Density of states near the Fermi level and maximum atomic spin moment of crystals that contain cobalt

This table contains calculated values of the density of states near the Fermi level and maximum atomic spin moment for 14 crystals that contain cobalt. The calculations were made with PBEsol in Quantum ESPRESSO. The mean atomic mass column follows directly from the formula, not from the calculations.

| crystal | structure | mean atomic mass (u) | DOS within 0.2 eV of the Fermi level (states/eV per atom) | max. spin moment of an atom (μB) |
|---|---|---|---|---|
| LaMn2Co3 | P6/mmm | 70.93 | 1.17 | 2.5 |
| Al2CoNi | R3m | 42.90 | 1.02 | 1.3 |
| Sc2CoSiAs4 | P-6m2 | 59.58 | 0.92 | 1.6 |
| Mn3Co3Ni2N2 | P4mm | 48.70 | 1.15 | 2.2 |
| CoRu3Mo3 | R3m | 92.86 | 1.15 | 0.9 |
| Fe3CoNi3 | Imm2 | 57.51 | 0.97 | 2.6 |
| CdCoAs | P4/nmm | 82.09 | 0.57 | 0.7 |
| CoCl3 | ReO3 type | 41.32 | 1.48 | 1.8 |
| Co3Au | Cu3Au type | 93.44 | 1.05 | 1.8 |
| Fe4Co5Pt | Cmmm | 71.31 | 0.92 | 2.6 |
| Li4In2CoAg | R3m | 53.03 | 0.58 | 0.7 |
| FeCo | P2/c | 57.39 | 0.94 | 2.6 |
| AlCo2Ni | I4/mmm | 50.89 | 1.13 | 1.3 |
| Ti2TaCo6 | C222 | 70.03 | 1.14 | 0.8 |

A mean maximum atomic spin moment of 2.6 μB is found for the 3 crystals that contain iron, compared with 1.4 μB for the rest. For these crystals, the density of states near the Fermi level shows no clear dependence on the maximum atomic spin moment.